Change in volume per atom and density of states near the Fermi level for a set of point defects in crystals that contain germanium

The following values of the change in volume per atom and density of states near the Fermi level refer to 6 point defects in crystals that contain germanium and were obtained from GFN1-xTB calculations performed with tblite.

| crystal | crystal structure | defect | change in volume (%) | DOS within 0.4 eV of the Fermi level (states/eV per atom) |
|---|---|---|---|---|
| Si4Ge3Sn | P3m1 | P-doped, cell of 32 atoms | -1.349 | 0.18 |
| SiGe6C | P3m1 | Ga-doped, cell of 32 atoms | 0.797 | 0.19 |
| Si6GeC5 | Cm | S-doped, cell of 36 atoms | 4.058 | 0.11 |
| Ge | R-3 | As-doped, cell of 32 atoms | 0.311 | 0.19 |
| Si4Ge3C | P-43m | 25% Al | 2.995 | 0.39 |
| Si4GeSnC4 | Cm | N-doped, cell of 30 atoms | -0.540 | 0.15 |

Among the crystals listed, S-doped Si6GeC5 has the largest change in volume per atom, at 4.058 %, and P-doped Si4Ge3Sn the smallest, at -1.349 %. For this set of crystals, knowing the change in volume per atom gives little indication of the density of states near the Fermi level.